Calculated elastic constant C44, elastic constant C12 and volume per atom of crystals of three elements

For this part of the work we calculated the elastic constant C44, elastic constant C12 and volume per atom of 18 crystals of three elements, using CHGNet 0.3.0 as implemented in the chgnet package, and the results are collected in the table below. No calculation stands behind the mean atomic mass, which we obtained from the formula of each crystal.

| crystal | C44 (GPa) | mean atomic mass (u) | C12 (GPa) | volume per atom (Å³) |
|---|---|---|---|---|
| Hg2SeS (P-4m2) | 8 | 128.1 | 38.0 | 28.657 |
| Sr3PbO (Pm-3m) | 15 | 97.2 | 38.1 | 28.423 |
| ZnCd3Se4 (P-43m) | 5 | 89.8 | 44.1 | 28.184 |
| ZnCd3S4 (P-43m) | 14 | 66.4 | 47.9 | 24.669 |
| Cs2NiF6 (Fm-3m) | 5 | 48.7 | 14.8 | 20.525 |
| ZnGeP2 (I-42d) | 9 | 50.0 | 59.0 | 20.520 |
| ScNiBi (half-Heusler) | 11 | 104.2 | 77.9 | 20.498 |
| Rb2SnF6 (P-3m1) | 8 | 44.8 | 15.6 | 18.522 |
| K2SnF6 (P-3m1) | 2 | 34.5 | 14.9 | 16.812 |
| BaMoO3 (cubic perovskite) | 32 | 56.3 | 108.5 | 14.348 |
| MgTaO3 (cubic perovskite) | 24 | 50.7 | 105.1 | 12.877 |
| In6MoO12 (R-3) | 50 | 51.4 | 115.6 | 12.764 |
| CrIn6O12 (R-3) | 37 | 49.1 | 126.7 | 12.413 |
| MnGaNi2 (Heusler) | 46 | 60.5 | 135.1 | 12.124 |
| Fe3TeO6 (R3) | 27 | 39.1 | 129.4 | 11.772 |
| MgRh2O4 (spinel) | 31 | 42.0 | 118.5 | 11.600 |
| CrSO6 (P4/mmm) | 18 | 22.5 | −2.7 | 11.252 |
| Ga2MoO6 (P4_2/mnm) | 58 | 36.8 | 118.6 | 10.777 |

Of all the entries, Ga2MoO6 shows the highest elastic constant C44, namely 58 GPa, and K2SnF6 the lowest, namely 2 GPa. Looking across the table, the elastic constant C12 and the elastic constant C44 mostly move together, so that a higher elastic constant C12 usually comes with a higher elastic constant C44. This tendency does not hold everywhere. ZnCd3Se4 has a higher elastic constant C12 than CrSO6 (44.1 GPa against −2.7 GPa), yet its elastic constant C44 of 5 GPa is lower than the 18 GPa of CrSO6. A further exception appears in the comparison of Fe3TeO6 with In6MoO12, where the higher elastic constant C12 belongs to Fe3TeO6 (129.4 GPa as opposed to 115.6 GPa) even though the elastic constant C44 of Fe3TeO6, 27 GPa, is lower than that of In6MoO12, 50 GPa.